For 13 crystals of space group R3m we computed the Poisson's ratio and Young's modulus with r2SCAN in VASP 6.6.1, and the results are collected in the table.

```
crystal     Poisson's ratio  Young's modulus (GPa)
InBP2                  0.26                    129
InBSbP                 0.24                    122
Al2AsP                 0.26                    122
AlGa3SbAs3             0.24                    105
Al3GaBiAs3             0.26                     93
In2AsP                 0.28                     81
AlCdAsSe               0.30                     74
MgS                    0.34                     57
MgSe                   0.34                     48
MgCdSe2                0.35                     44
RbIO3                  0.24                     43
HgCdSe2                0.37                     39
Hg2TeSe                0.36                     36
```

Sorted from the highest Young's modulus to the lowest Young's modulus, the list starts with InBP2 at 129 GPa and ends with Hg2TeSe at 36 GPa. Most crystals with a higher Poisson's ratio show a lower Young's modulus, but this holds as a tendency rather than a rule. The tendency does not hold for In2AsP and RbIO3. The Poisson's ratio of In2AsP is higher, 0.28 compared with 0.24, but its Young's modulus, 81 GPa, is higher than that of RbIO3, 43 GPa. The 4 crystals that contain phosphorus have a mean Young's modulus of 114 GPa, the others one of 60 GPa. These results do not establish that all of the crystals can be made. Some of them have so far existed only on paper.